## Results for point defects in crystals that contain gallium: maximum shift of a host atom and outward shift of the neighbours

For 10 point defects in crystals that contain gallium, the maximum shift of a host atom and outward shift of the neighbours come from calculations with PET-OMat-S in UPET 0.3.1. The table collects them.

```
crystal     crystal structure                                                                     defect  max. shift of a host atom (Å)  mean outward shift of neighbours (Å)
Ga5SbAs2P2                R3m                          As-on-Ga antisite (next to 4 P), cell of 30 atoms                            0.2                                 0.117
GaInN2                   P3m1                                 Ga vacancy (site 1 of 2), cell of 31 atoms                            0.3                                 0.253
Ta6GaPb                  Pm-3                                               Ga vacancy, cell of 31 atoms                            0.0                                -0.001
GaFe6Bi                 P-6m2                                 Fe vacancy (site 1 of 2), cell of 23 atoms                            0.2                                 0.003
Ga2In2As3P               Fmm2  As-on-P antisite, −1% biaxial strain in the (010) plane, cell of 32 atoms                            0.1                                 0.070
AlGa2InAs4               P3m1                       As vacancy (next to 1 Al and 3 Ga), cell of 31 atoms                            0.8                                -0.026
GaInSbAs                 Pmm2                                        Sb-on-As antisite, cell of 32 atoms                            0.1                                 0.140
LuAl2GaO6                  R3                                 Al vacancy (site 2 of 2), cell of 39 atoms                            0.3                                 0.248
Ga6Sb2AsP3                 Pm                           As-on-P antisite (site 2 of 3), cell of 24 atoms                            0.1                                 0.060
Al5GaAs6                 C2/m                          Ga-on-Al antisite (site 2 of 3), cell of 36 atoms                            0.0                                 0.040
```

At the top of the range in outward shift of the neighbours is the Ga vacancy in GaInN2, with 0.253 Å. At the bottom is the As vacancy in AlGa2InAs4, with -0.026 Å. Here the outward shift of the neighbours and the maximum shift of a host atom seem unrelated. Neither tracks the other in a clear way.